Density and mean nearest-neighbour distance in crystals of space group C2/m

Using LAMMPS and EAM, I worked out the density and mean nearest-neighbour distance of 12 crystals of space group C2/m. The results are gathered in the table. The mean atomic mass is not a result of the calculations. I read it off the formula.

| crystal | density (g/cm³) | mean nearest-neighbour distance (Å) | mean atomic mass (u) |
|---|---|---|---|
| Au4Mo | 17.1 | 2.8754 | 176.77 |
| CoCuAu2 | 14.9 | 2.6777 | 129.10 |
| TaAg5 | 11.5 | 2.7873 | 120.05 |
| AlPb | 7.9 | 2.9973 | 117.09 |
| Cu3Pt | 13.5 | 2.5317 | 96.43 |
| FeCo2Pt | 12.9 | 2.5188 | 92.20 |
| Fe4Co2NiPt | 10.7 | 2.5022 | 74.38 |
| ZrTi | 5.7 | 2.9692 | 69.55 |
| AlAg | 6.7 | 2.8352 | 67.43 |
| Fe2CoNi4Pd | 9.1 | 2.5490 | 63.98 |
| Fe3CoNi2 | 8.4 | 2.5129 | 57.31 |
| Al7Ni | 3.4 | 2.6747 | 30.95 |

The highest density in the table belongs to Au4Mo, at 17.1 g/cm³, and the lowest to Al7Ni, at 3.4 g/cm³. Crystals with a higher density mostly turn out to have a higher mean atomic mass as well. Fe4Co2NiPt and AlPb break the pattern. With 10.7 g/cm³, Fe4Co2NiPt has the higher density (against 7.9 g/cm³ for AlPb), while its mean atomic mass of 74.38 u is lower than the 117.09 u of AlPb. The atoms of AlPb are heavier on average, yet it is less dense than Fe4Co2NiPt. The reason is that they take up more room: 24.5 Å³ per atom against 11.5 Å³. Density is the mean atomic mass divided by the volume per atom, so the extra volume more than cancels the extra mass. Likewise, Fe3CoNi2 has a higher density than ZrTi (8.4 g/cm³ and 5.7 g/cm³), while the mean atomic mass of Fe3CoNi2, 57.31 u, is lower than the 69.55 u of ZrTi. Why is ZrTi less dense than Fe3CoNi2 when its atoms weigh more? They are spread out more, at 20.2 Å³ per atom compared with 11.4 Å³. Density is simply the mean atomic mass divided by the volume per atom, and here the volume wins. If I separate the 3 crystals that contain aluminium from the others, their mean density comes to 6.0 g/cm³, compared with 11.5 g/cm³.